Minimum direct gaps in crystals that contain oxygen

For 17 crystals that contain oxygen I give here the minimum direct gaps. The values come from my own calculations with LDA, run in ABINIT. The structures used here had been relaxed beforehand with PBEsol, not with the method of the calculations themselves. Unlike the other columns, the mean atomic mass comes from the formula and not from any calculation.

| crystal | mean atomic mass (u) | minimum direct gap (eV) |
|---|---|---|
| PbTiO3 (Amm2) | 61 | 2.3 |
| Sr2TiPbO6 (P4mm) | 53 | 1.4 |
| ZnO (zinc blende) | 41 | 0.7 |
| LiTaO3 (R3c) | 47 | 3.7 |
| Si2GeO6 (C2) | 25 | 4.8 |
| Mg2HfTiO6 (P4/mmm) | 37 | 1.1 |
| Sr2ZrTiO6 (P4mm) | 41 | 2.3 |
| HfO2 (Pbcn) | 70 | 4.6 |
| HfAl2PbO6 (P4/mmm) | 54 | 3.0 |
| SnO2 (P4_2/nmc) | 50 | 1.0 |
| HfTiO4 (P2_1) | 48 | 2.6 |
| Sc2TaNbO8 (P2) | 41 | 3.7 |
| BaCaTi2O6 (Pm) | 37 | 2.3 |
| MnGa2O4 (spinel) | 37 | 0.9 |
| HfTiSn2O6 (P4/mmm) | 56 | 1.1 |
| TiGeO4 (Cmmm) | 31 | 1.2 |
| BaZrAl2O6 (I-42m) | 38 | 3.0 |

I find no clear connection between minimum direct gap and mean atomic mass among these crystals. The largest minimum direct gap in the table belongs to Si2GeO6 (4.8 eV), the smallest to ZnO (0.7 eV). I cannot tell from these calculations whether every one of these crystals can be made. Some are known only on paper.